**Crystals of space group R3m: maximum zone-centre phonon frequency without LO shift and minimum optical phonon frequency**

Listed here are 7 crystals of space group R3m with their maximum zone-centre phonon frequency without LO shift and minimum optical phonon frequency, calculated at the PBEsol level using GPAW.

```
crystal  max. phonon at Γ, no LO shift (cm⁻¹)  min. optical phonon at Γ (cm⁻¹)
MgHgTe2                                243.73                               26
MgCdTe2                                250.38                               32
MgZnTe2                                266.23                               38
Ga2AsP                                 356.96                               66
BeGeAs2                                530.00                               70
ZnSiCS                                 680.69                              120
TiSiC2                                 752.57                              164
```

The minimum optical phonon frequency ranges from 26 cm⁻¹ for MgHgTe2 to 164 cm⁻¹ for TiSiC2. Without exception, the sequence of the crystals by minimum optical phonon frequency is also their sequence by maximum zone-centre phonon frequency without LO shift. Crystals that contain tellurium, of which there are 3, average 32 cm⁻¹ in minimum optical phonon frequency, while the others average 105 cm⁻¹.